### Maximum atomic spin moment and density of states near the Fermi level calculated for point defects in crystals that contain copper

All values of maximum atomic spin moment and density of states near the Fermi level in this table come from PBEsol calculations performed with VASP 6.6.1 on 9 point defects in crystals that contain copper.

| crystal | crystal structure | defect | max. spin moment of an atom (μB) | DOS within 0.4 eV of the Fermi level (states/eV per atom) |
|---|---|---|---|---|
| In2CuO4 | spinel | Zn-doped, cell of 28 atoms | 0.7 | 0.55 |
| CoNiCu | P3m1 | Co vacancy, cell of 26 atoms | 1.6 | 1.06 |
| CoCuAg | P3m1 | Ru-doped, cell of 27 atoms | 1.7 | 0.87 |
| CoCu2Pt3 | P3m1 | 8.33% Ir | 1.9 | 0.78 |
| Cr2CuS4 | spinel | Cu vacancy, cell of 27 atoms | 2.6 | 0.42 |
| Fe2Co3Cu3 | P4mm | Co vacancy (next to 4 Co, 4 Cu and 4 Fe), cell of 31 atoms | 2.7 | 0.84 |
| Cu3AsSe4 | I-42m | Mn-doped, cell of 32 atoms | 3.4 | 0.41 |
| Mg3CuO4 | Pm-3m | Fe-doped, cell of 32 atoms | 3.8 | 0.28 |
| MnGaCu2Te4 | I-4 | Sn-doped, cell of 32 atoms | 3.9 | 0.29 |

Moving to entries with a higher density of states near the Fermi level, one usually finds that the maximum atomic spin moment is smaller. One deviation concerns Ru-doped CoCuAg and Zn-doped In2CuO4, where the density of states near the Fermi level is higher for Ru-doped CoCuAg (0.87 states/eV per atom, compared with 0.55 states/eV per atom for Zn-doped In2CuO4) but the maximum atomic spin moment of Ru-doped CoCuAg (1.7 μB) is larger than that of Zn-doped In2CuO4 (0.7 μB). Of all entries, Zn-doped In2CuO4 has the smallest maximum atomic spin moment at 0.7 μB, whereas Sn-doped MnGaCu2Te4 reaches 3.9 μB, the largest maximum atomic spin moment listed.